This table holds calculated values for 15 point defects in crystals that contain selenium. It gives their change in volume per atom, maximum gap near the Fermi level, substitution energy and distance to the site's neighbours. r2SCAN in the unnamed code was used.

```
crystal      crystal structure                      defect  change in volume (%)  max. gap near the Fermi level (eV)  substitution energy (eV)  mean distance to neighbours (Å)
Cd2TeSe                   P3m1  Mg-doped, cell of 32 atoms                  -0.4                               0.745                      -1.1                            2.715
PbSe                 rock salt  Cl-doped, cell of 32 atoms                   0.3                               0.425                      -0.1                            3.185
InCdAgSe3                   Cm  Na-doped, cell of 36 atoms                   0.2                               0.377                      -0.1                            2.766
ZnInAsSe                   R3m  Cd-doped, cell of 28 atoms                   1.4                               0.605                       0.0                            2.683
ZnAlGaSe4                  I-4  In-doped, cell of 35 atoms                   1.1                               2.451                       0.1                            2.588
SrGa2Te2Se2               Cccm  Cl-doped, cell of 28 atoms                  -0.5                               1.403                       0.2                            2.893
IrSnSe                  P2_1/c  As-doped, cell of 36 atoms                  -0.7                               0.318                       0.6                            2.567
Zn4CdTe4Se                Imm2  Hg-doped, cell of 50 atoms                   0.1                               1.417                       0.9                            2.759
Al4SeC2S                   I-4  Cl-doped, cell of 64 atoms                  -0.2                               1.837                       0.9                            2.571
GeSe2                    I-42d  Sn-doped, cell of 48 atoms                   0.0                               1.426                       1.2                            2.821
MgZnSe2                   P3m1  Al-doped, cell of 36 atoms                   1.1                               2.159                       1.2                            2.469
ZnCdTeSe                    Cm  Cu-doped, cell of 24 atoms                  -1.4                               0.539                       1.3                            2.534
Zn3Ga2Se6                   R3  Sb-doped, cell of 33 atoms                   1.4                               1.124                       2.5                            2.578
Ba3In2SeO5              P4/mmm   P-doped, cell of 44 atoms                   0.2                               0.247                       3.2                            3.877
KNaSe             half-Heusler   P-doped, cell of 24 atoms                   0.3                               1.585                       3.5                            3.173
```

The substitution energy ranges from -1.1 eV for Mg-doped Cd2TeSe to 3.5 eV for P-doped KNaSe. There is no clear link between the substitution energy and the maximum gap near the Fermi level here.

Defect energies here are for neutral defects. Atoms come from or go to the pure elements.